# A table of distance to the site's neighbours and substitution energy for point defects in crystals that contain oxygen

We calculated the distance to the site's neighbours and substitution energy of 15 point defects in crystals that contain oxygen with PBEsol in VASP, and the results are listed below.

```
crystal,crystal structure,defect,mean distance to neighbours (Å),substitution energy (eV)
BaSnO3,cubic perovskite,"Li-doped, cell of 40 atoms",2.873,4.981
BiFeO3,R3c,"Pb-doped, cell of 30 atoms",2.533,0.652
SrHfO3,I4/mcm,"P-doped, cell of 30 atoms",2.470,7.689
Mg3B2O6,Pnnm,"In-doped, cell of 44 atoms",2.321,5.251
YAgO2,P6_3/mmc,"N-doped, cell of 32 atoms",2.221,5.003
Ag2O,CdI2 type,"Pb-doped, cell of 27 atoms",2.166,-1.840
Al2SiO5,P-1,"Cd-doped, cell of 32 atoms",2.157,7.712
HfO2,P2_1/c,"Cu-doped, cell of 24 atoms",2.132,11.990
VOF,R-3m,"Ti-doped, cell of 24 atoms",2.126,-1.559
AlGaO3,Cm,"Ge-doped, cell of 30 atoms",2.043,5.332
LiNbO3,R3c,"Zn-doped, cell of 40 atoms",2.025,10.984
MgZnO2,Cm,"Cu-doped, cell of 36 atoms",1.987,2.663
ZnGa4CdO8,F-43m,"Ni-doped, cell of 28 atoms",1.974,3.126
MoO3,ReO3 type,"Nb-doped, cell of 32 atoms",1.950,-0.991
SiO2,P4_2/mnm,"B-doped, cell of 24 atoms",1.919,5.138
```

No crystal here goes above the distance to the site's neighbours of Li-doped BaSnO3, which is 2.873 Å, or below that of B-doped SiO2, which is 1.919 Å. Knowing the substitution energy of a crystal here tells you little about its distance to the site's neighbours. The defects are neutral, and their energies are given for atoms exchanged with the pure elements.